## Crystals of four elements: band gap, maximum zone-centre phonon frequency without LO shift, elastic constant C44 and bulk modulus

The numbers in this table are calculated, not measured: band gap, maximum zone-centre phonon frequency without LO shift, elastic constant C44 and bulk modulus for 15 crystals of four elements, from LDA runs in GPAW 26.7.0.

| crystal | structure | band gap (eV) | max. phonon at Γ, no LO shift (cm⁻¹) | C44 (GPa) | bulk modulus (GPa) |
|---|---|---|---|---|---|
| CaZnSbF | P4/nmm | 0.26 | 284.86 | 2.39 | 62 |
| CdHgSeS | R3m | 0.00 | 259.79 | 13.95 | 62 |
| ZnHgTeSe | R3m | 0.00 | 182.05 | 17.20 | 54 |
| Li2ZnSnS4 | I-42m | 1.71 | 410.23 | 22.13 | 50 |
| CrAgTeSe | R3m | 0.00 | 258.06 | 22.58 | 67 |
| AlTlAsP | P3m1 | 0.00 | 381.02 | 25.26 | 67 |
| BeCd2Te2S | I-4m2 | 0.94 | 468.14 | 30.34 | 59 |
| In4SbAs2P | P-42m | 0.00 | 294.10 | 35.16 | 59 |
| In2BAsP2 | I-4m2 | 0.00 | 571.24 | 42.92 | 86 |
| Al2GaSbAs2 | I-4m2 | 0.97 | 371.05 | 46.83 | 68 |
| LiMgAgSn | F-43m | 0.00 | 308.62 | 50.29 | 66 |
| InBPN | P3m1 | 0.00 | 946.13 | 53.00 | 146 |
| Ga4SbAs2P | P-42m | 0.17 | 339.72 | 53.69 | 74 |
| TiTaRuW | F-43m | 0.00 | 292.67 | 75.59 | 261 |
| TaMnAlIr | F-43m | 0.00 | 315.87 | 130.18 | 262 |

- Roughly speaking, elastic constant C44 follows bulk modulus: a higher bulk modulus mostly goes with a higher elastic constant C44.
- CaZnSbF and Li2ZnSnS4 don't fit this. The bulk modulus of CaZnSbF is higher (62 GPa vs. 50 GPa), but its elastic constant C44 of 2.39 GPa is lower than the 22.13 GPa of Li2ZnSnS4.
- For TiTaRuW and TaMnAlIr the bulk modulus is close, 261 GPa against 262 GPa. The elastic constant C44 is not: 75.59 GPa against 130.18 GPa.
- Of all crystals in the table, TaMnAlIr has the highest elastic constant C44 (130.18 GPa) and CaZnSbF the lowest elastic constant C44 (2.39 GPa).
- On average, the elastic constant C44 is 13.91 GPa for the 3 crystals that contain zinc and 48.32 GPa for the others.